For 9 crystals that contain arsenic, the band gaps were calculated with LDA+SOC, using GPAW. The values are given in the table below. All calculations were performed on structures previously relaxed with PBEsol. The mean atomic mass in the table is not a result of the calculations but follows from the formula.

```
crystal      structure  band gap (eV)  mean atomic mass (u)
Al2Ga2AsP3        P3m1            1.2                    45
Al3AsP2           P3m1            1.1                    36
Ga3AsP2           P3m1            1.0                    58
Ga2AsP            P3m1            0.7                    61
Ga3As2P           Imm2            0.7                    65
Ga3As2P           Pmm2            0.6                    65
GaInSbAs           R3m            0.0                    95
In3AgAs2Se2      P-4m2            0.0                    95
In3AsP2           P3m1            0.0                    80
```

Along Al3AsP2 1.1 eV, Ga3AsP2 1.0 eV, In3AsP2 0.0 eV, where only one element moves down its group, each step is accompanied by a fall in the band gap. For most entries, a larger band gap is accompanied by a lower mean atomic mass. An exception is found in Al2Ga2AsP3 and Al3AsP2: Al2Ga2AsP3 has the larger band gap of the two (1.2 eV against 1.1 eV), yet its mean atomic mass is higher than that of Al3AsP2 (45 u against 36 u). A mean band gap of 0.0 eV is found for the 3 crystals that contain indium, compared with 0.9 eV for the rest.